## Table of mean nearest-neighbour distance, formation energy and band gap for crystals of space group P4/mbm

We calculated the mean nearest-neighbour distance, formation energy and band gap of 6 crystals of space group P4/mbm with r2SCAN, using VASP, and list them in the following table. The listed mean atomic mass derives from composition alone, not from the calculations.

| crystal | mean nearest-neighbour distance (Å) | formation energy (eV/atom) | mean atomic mass (u) | band gap (eV) |
|---|---|---|---|---|
| LuB4 | 1.877 | −0.601 | 43.6 | 0.00 |
| Cs3NiF5 | 2.327 | −2.626 | 61.4 | 1.92 |
| Cs3PdF5 | 2.430 | −2.509 | 66.7 | 2.71 |
| Cs3PtF5 | 2.444 | −2.453 | 76.5 | 3.26 |
| Li2Ga5 | 2.694 | −0.169 | 51.8 | 0.00 |
| Lu2CdPd2 | 2.842 | −0.816 | 135.0 | 0.00 |

Down the group, the band gap values climb without interruption: Cs3NiF5 1.92 eV, Cs3PdF5 2.71 eV, Cs3PtF5 3.26 eV. Across the table, a higher formation energy generally occurs with a smaller band gap. Compared with Cs3NiF5, Cs3PtF5 has a higher formation energy (−2.453 eV/atom versus −2.626 eV/atom) and yet a larger band gap (3.26 eV versus 1.92 eV). The 3 crystals that contain fluorine have a mean band gap of 2.63 eV, the others one of 0.00 eV.